This table holds the density and volume per atom of 6 crystals with the rutile structure, calculated with r2SCAN+rVV10 in the unnamed plane-wave code. Unlike the other columns, the mean atomic mass follows directly from the formula.

```
crystal  density (g/cm³)  volume per atom (Å³)  mean atomic mass (u)
MgH2                 1.5                 9.979                   8.8
SiO2                 4.3                 7.752                  20.0
TiO2                 4.3                10.341                  26.6
SnH2                 4.9                13.658                  40.2
SnO2                 7.0                12.002                  50.2
SnSe2                5.6                27.328                  92.2
```

I get the highest density for SnO2, at 7.0 g/cm³, and the lowest density for MgH2, at 1.5 g/cm³. On the whole, the mean atomic mass is higher where the density is higher. SnO2 and SnSe2 go against this. SnO2 has the higher density of the two, 7.0 g/cm³ compared with 5.6 g/cm³, but its mean atomic mass, 50.2 u, is lower than the 92.2 u of SnSe2. Although the atoms of SnSe2 are heavier than those of SnO2, SnSe2 is less dense. The reason is the volume per atom: 27.328 Å³ for SnSe2 against 12.002 Å³ for SnO2. Density is mean atomic mass divided by that volume. Taking only the 3 crystals that contain tin, I get a mean density of 5.8 g/cm³, against 3.4 g/cm³ for all other entries.